We ran vdW-DF calculations in SIESTA 5.4.2 for 13 crystals that contain cadmium. The table shows the resulting mean nearest-neighbour distance and density. The mean atomic mass was not computed. It is taken from each formula.

| crystal | structure | mean nearest-neighbour distance (Å) | density (g/cm³) | mean atomic mass (u) |
|---|---|---|---|---|
| CdIr4 | R-3m | 2.76 | 18.372 | 176.3 |
| TaCdO3 | cubic perovskite | 2.19 | 8.533 | 68.3 |
| CdHgSeS | P3m1 | 2.65 | 6.053 | 106.0 |
| CdO | P4_2/mnm | 2.22 | 5.776 | 64.2 |
| ZrCdSeC | P3m1 | 2.26 | 4.987 | 73.7 |
| Cd5TeSeS3 | Imm2 | 2.65 | 4.838 | 86.5 |
| ZnCdSeS | P3m1 | 2.50 | 4.645 | 72.2 |
| MgCdTe2 | P3m1 | 2.86 | 4.464 | 98.0 |
| Mg6ZnCdO8 | C2/m | 2.16 | 4.408 | 28.2 |
| CdGe2Br6 | P-3m1 | 2.89 | 4.293 | 81.9 |
| MgCdSe2 | P3m1 | 2.65 | 4.170 | 73.7 |
| MgCdSeS | P3m1 | 2.57 | 3.742 | 61.9 |
| MgCdS2 | P3m1 | 2.52 | 3.284 | 50.2 |

Crystals with a higher mean atomic mass mostly have a larger mean nearest-neighbour distance as well. TaCdO3 is an exception. Its mean atomic mass is higher than that of MgCdS2 (68.3 u against 50.2 u), but its mean nearest-neighbour distance is smaller (2.19 Å against 2.52 Å).

Whether every crystal here can be made is not clear from these calculations. Some are hypothetical.